# Table of minimum direct gaps for crystals that contain arsenic

Calculations with HSE03 in VASP gave the minimum direct gaps of 8 crystals that contain arsenic, which are collected in the table below. These calculations were based on structures that had earlier been relaxed with PBEsol. The column of mean atomic mass followed from the formula alone and was not part of the calculated results.

```
crystal    structure  mean atomic mass (u)  minimum direct gap (eV)
ZnGeAs2        I-42d                    72                      0.9
Al2InAs2P       P3m1                    58                      1.5
PtAs2           Pa-3                   115                      1.3
Ga2AsP           R3m                    61                      1.7
Al3InAs4        Amm2                    62                      1.8
In2AsP           R3m                    84                      0.7
PbAs2O6        P-31m                    50                      3.7
Al2AsP           R3m                    40                      2.8
```

A lower mean atomic mass was usually found in the crystals whose minimum direct gap was larger. This tendency did not hold for Al3InAs4 and Al2InAs2P. Although Al3InAs4 had the larger minimum direct gap (1.8 eV against 1.5 eV), its mean atomic mass of 62 u was higher than the 58 u of Al2InAs2P.